# Minimum optical phonon frequency, shear modulus, maximum zone-centre phonon frequency without LO shift and bulk modulus across a set of crystals of space group Pmm2

The table summarizes MACE-MPA-0 results from MACE 0.3.16 for the minimum optical phonon frequency, shear modulus, maximum zone-centre phonon frequency without LO shift and bulk modulus of 10 crystals of space group Pmm2.

\begin{tabular}{lrrrr}
\hline
crystal & min. optical phonon at Γ (cm⁻¹) & shear modulus (GPa) & max. phonon at Γ, no LO shift (cm⁻¹) & bulk modulus (GPa) \\
\hline
TaCrN2 & 113 & 145.3 & 478.8 & 275 \\
TiNbW2C4 & 134 & 139.6 & 609.3 & 359 \\
TaVN2 & 137 & 128.9 & 498.9 & 314 \\
TaNbMo2P4 & 83 & 128.2 & 280.9 & 220 \\
Mn2FeCo & 126 & 100.7 & 226.3 & 206 \\
BaTi2SnO6 & 87 & 38.8 & 809.3 & 55 \\
Zr3Hf4Sn & 44 & 35.9 & 126.7 & 98 \\
LiZrNbCu & 38 & 24.9 & 399.2 & 87 \\
Zn3Ni3Sn2 & 43 & 24.4 & 199.3 & 95 \\
CuAg5Sn2 & 46 & 17.9 & 141.7 & 68 \\
\hline
\end{tabular}

There is a general trend for the minimum optical phonon frequency to be higher where the shear modulus is higher. Still, there are departures from the trend, such as TaCrN2 and TaVN2. Here TaCrN2 has the higher shear modulus, at 145.3 GPa against 128.9 GPa, while its minimum optical phonon frequency is lower, at 113 cm⁻¹ against 137 cm⁻¹. Compare TaVN2 (shear modulus 128.9 GPa, minimum optical phonon frequency 137 cm⁻¹) with TaNbMo2P4 (shear modulus 128.2 GPa, minimum optical phonon frequency 83 cm⁻¹): nearly equal in shear modulus, yet clearly apart in minimum optical phonon frequency.